## Gallium-doped crystals that contain carbon: calculated density of states near the Fermi level and substitution energy

The table below collects the calculated density of states near the Fermi level and substitution energy of 14 gallium-doped crystals that contain carbon, obtained with PBEsol in GPAW.

```json
[
  {"crystal": "Si3Ge4C", "crystal structure": "R3m", "defect": "Ga-doped, cell of 32 atoms", "DOS within 0.4 eV of the Fermi level (states/eV per atom)": 0.122, "substitution energy (eV)": -0.8},
  {"crystal": "NbSiC2", "crystal structure": "P6_3mc", "defect": "Ga-doped, cell of 32 atoms", "DOS within 0.4 eV of the Fermi level (states/eV per atom)": 0.373, "substitution energy (eV)": 0.9},
  {"crystal": "Ge5C", "crystal structure": "I-4m2", "defect": "Ga-doped, cell of 30 atoms", "DOS within 0.4 eV of the Fermi level (states/eV per atom)": 0.149, "substitution energy (eV)": -3.0},
  {"crystal": "SiGe2C", "crystal structure": "P-4m2", "defect": "Ga-doped, cell of 32 atoms", "DOS within 0.4 eV of the Fermi level (states/eV per atom)": 0.164, "substitution energy (eV)": 0.4},
  {"crystal": "MoSi4C5", "crystal structure": "P3m1", "defect": "Ga-doped, cell of 40 atoms", "DOS within 0.4 eV of the Fermi level (states/eV per atom)": 0.164, "substitution energy (eV)": 1.4},
  {"crystal": "Si3Ge2C", "crystal structure": "P3m1", "defect": "Ga-doped, cell of 24 atoms", "DOS within 0.4 eV of the Fermi level (states/eV per atom)": 0.169, "substitution energy (eV)": 0.5},
  {"crystal": "Si4GeC3", "crystal structure": "Amm2", "defect": "Ga-doped, cell of 32 atoms", "DOS within 0.4 eV of the Fermi level (states/eV per atom)": 0.081, "substitution energy (eV)": -0.5},
  {"crystal": "SiSn2C", "crystal structure": "P-4m2", "defect": "Ga-doped, cell of 32 atoms", "DOS within 0.4 eV of the Fermi level (states/eV per atom)": 0.203, "substitution energy (eV)": -0.1},
  {"crystal": "SnGeSiC", "crystal structure": "P6_3mc", "defect": "Ga-doped, cell of 32 atoms", "DOS within 0.4 eV of the Fermi level (states/eV per atom)": 0.103, "substitution energy (eV)": 0.3},
  {"crystal": "CdSiTeC", "crystal structure": "P3m1", "defect": "Ga-doped, cell of 36 atoms", "DOS within 0.4 eV of the Fermi level (states/eV per atom)": 0.252, "substitution energy (eV)": -0.3},
  {"crystal": "Si3Ge3C2", "crystal structure": "P3m1", "defect": "Ga-doped, cell of 32 atoms", "DOS within 0.4 eV of the Fermi level (states/eV per atom)": 0.206, "substitution energy (eV)": -0.8},
  {"crystal": "Si9GeC2", "crystal structure": "Pm", "defect": "Ga-doped, cell of 24 atoms", "DOS within 0.4 eV of the Fermi level (states/eV per atom)": 0.102, "substitution energy (eV)": -0.1},
  {"crystal": "Ge4SnC", "crystal structure": "P3m1", "defect": "Ga-doped, cell of 24 atoms", "DOS within 0.4 eV of the Fermi level (states/eV per atom)": 0.189, "substitution energy (eV)": -0.6},
  {"crystal": "Ge2SnC", "crystal structure": "R3m", "defect": "Ga-doped, cell of 28 atoms", "DOS within 0.4 eV of the Fermi level (states/eV per atom)": 0.111, "substitution energy (eV)": 0.1}
]
```

Between Ga-doped Si4GeC3 and Ga-doped NbSiC2 lies the full spread in density of states near the Fermi level, from 0.081 states/eV per atom to 0.373 states/eV per atom. Here the density of states near the Fermi level and the substitution energy appear to vary independently of each other.

Only neutral defects are treated, and their energies are for atoms exchanged with the pure elements.